We calculate the band gaps of 9 crystals with the zinc-blende structure with LAK, using VASP 6.6.1, and collect the results in the table below. A separate PBEsol relaxation fixed the crystal structures before this step. Unlike the other columns, the mean atomic mass comes from the chemical formula, not from a calculation.

```
crystal	band gap (eV)	mean atomic mass (u)
SiC	2.19	20
InSb	0.38	118
BAs	1.71	43
InAs	0.61	95
BeTe	2.49	68
AlSb	1.67	74
ZnTe	2.17	96
SiSn	1.13	73
InBi	0.00	162
```

Sort the table by mean atomic mass, and the band gap mostly decreases along it. Compare ZnTe and SiSn: the mean atomic mass is 96 u for ZnTe and 73 u for SiSn, while the band gap is 2.17 eV and 1.13 eV. So ZnTe has the higher mean atomic mass but a larger band gap.

The band gap ranges from 0.00 eV for InBi up to 2.49 eV for BeTe. Averaged over the 3 crystals that contain indium, the band gap comes to 0.33 eV. The other crystals give a mean of 1.89 eV.